For 6 sheets that contain sulfur, the density of states near the Fermi level and work function were calculated with VASP at the PBE+rVV10L level and are given in the table. All structures used here had previously been relaxed with PBE+D3(BJ).

```
crystal	form	DOS within 0.2 eV of the Fermi level (states/eV per atom)	work function (eV)
Nb2CS2	3 layers	0.3	5.5
TaWS4	single layer	0.4	5.8
NbWS4	single layer	0.5	5.9
VWS4	4 layers	0.5	5.9
TaS2	turned 180°, S over Ta	0.7	6.0
NbSeS	2 layers	0.8	5.9
```

There is a tendency for the work function to be larger in crystals whose density of states near the Fermi level is higher. The trend is broken by NbSeS and TaS2. With 0.8 states/eV per atom, NbSeS has a higher density of states near the Fermi level than TaS2 with 0.7 states/eV per atom, but the work function of NbSeS (5.9 eV) is smaller than that of TaS2 (6.0 eV). The density of states near the Fermi level is highest for NbSeS (0.8 states/eV per atom) and lowest for Nb2CS2 (0.3 states/eV per atom).